# Mean nearest-neighbour distance and minimum direct gap of crystals that contain tungsten

The table lists the mean nearest-neighbour distance and minimum direct gap of 8 crystals that contain tungsten, calculated with PBEsol in Quantum ESPRESSO. One column is not a calculated result: the mean atomic mass, which is fixed by the formula.

| crystal | structure | mean nearest-neighbour distance (Å) | minimum direct gap (eV) | mean atomic mass (u) |
|---|---|---|---|---|
| MgWO4 | Cmcm | 1.83 | 4.700 | 45 |
| Ba2CdWO6 | Fm-3m | 2.16 | 3.301 | 67 |
| Sr2ZnWO6 | P2_1/c | 2.06 | 3.180 | 52 |
| MgWPb2O6 | Fm-3m | 2.11 | 2.673 | 72 |
| W2MoO9 | Cmmm | 1.90 | 1.014 | 51 |
| WS3 | P4/ncc | 2.20 | 0.940 | 70 |
| GaCuW2O8 | C2/c | 1.89 | 0.857 | 52 |
| LiLaW2Se8 | I-4 | 2.44 | 0.390 | 95 |

For the mean nearest-neighbour distance, the extremes are LiLaW2Se8 at 2.44 Å and MgWO4 at 1.83 Å. A higher mean atomic mass mostly goes with a larger mean nearest-neighbour distance in this table. MgWPb2O6 goes against this tendency. Its mean atomic mass is higher than that of Ba2CdWO6 (72 u against 67 u), yet its mean nearest-neighbour distance, 2.11 Å, is smaller than the 2.16 Å of Ba2CdWO6.